Each row is one of 20 crystals that contain nitrogen, and the columns give its Young's modulus and longitudinal speed of sound as calculated with PBEsol using VASP 6.6.1.

| crystal | structure | Young's modulus (GPa) | longitudinal speed of sound (km/s) |
|---|---|---|---|
| PbCN2 | R-3m | 51.03 | 3.840 |
| ZnCdC2N4 | R-3m | 66.69 | 5.556 |
| In3As2N | I-4m2 | 73.91 | 4.248 |
| ScCu2IN2 | P-6m2 | 116.51 | 5.139 |
| GdCN2F | Cmcm | 123.49 | 4.983 |
| Al2PN | Pmn2_1 | 135.55 | 8.150 |
| Fe3NiN | Pm-3m | 192.57 | 5.720 |
| Sc3AlN4 | Imm2 | 194.40 | 8.653 |
| Mg2SiGeN4 | Pc | 237.06 | 8.775 |
| Zr2Si3GeN8 | R3m | 240.03 | 8.044 |
| ZnSiN2 | P3m1 | 241.95 | 8.006 |
| Zr4AlSiN2 | P-6m2 | 243.66 | 7.004 |
| ScIn2N3 | Immm | 266.17 | 6.756 |
| Hf4CN | Cmmm | 271.33 | 5.090 |
| Sc3In2N5 | Immm | 303.87 | 7.678 |
| Sc5InN6 | C2/m | 351.76 | 8.848 |
| Ti3GaN4 | Pm-3m | 356.05 | 8.751 |
| Sc4AlN5 | C2/m | 382.31 | 9.966 |
| ScAl2GaN4 | P4mm | 411.07 | 9.616 |
| B2PN | Pmn2_1 | 473.09 | 12.454 |

There is a clear tendency in the table. Crystals whose longitudinal speed of sound is higher usually have a Young's modulus that is higher. Hf4CN and Al2PN break the rule: Al2PN has a higher longitudinal speed of sound (8.150 km/s against 5.090 km/s) and still a lower Young's modulus (135.55 GPa against 271.33 GPa). Averaged over the 4 crystals that contain carbon, the longitudinal speed of sound is 4.867 km/s. The remaining crystals average 7.988 km/s. The longitudinal speed of sound ranges from 3.840 km/s for PbCN2 up to 12.454 km/s for B2PN. These calculations say nothing about whether each crystal can actually be made. Some exist only on paper.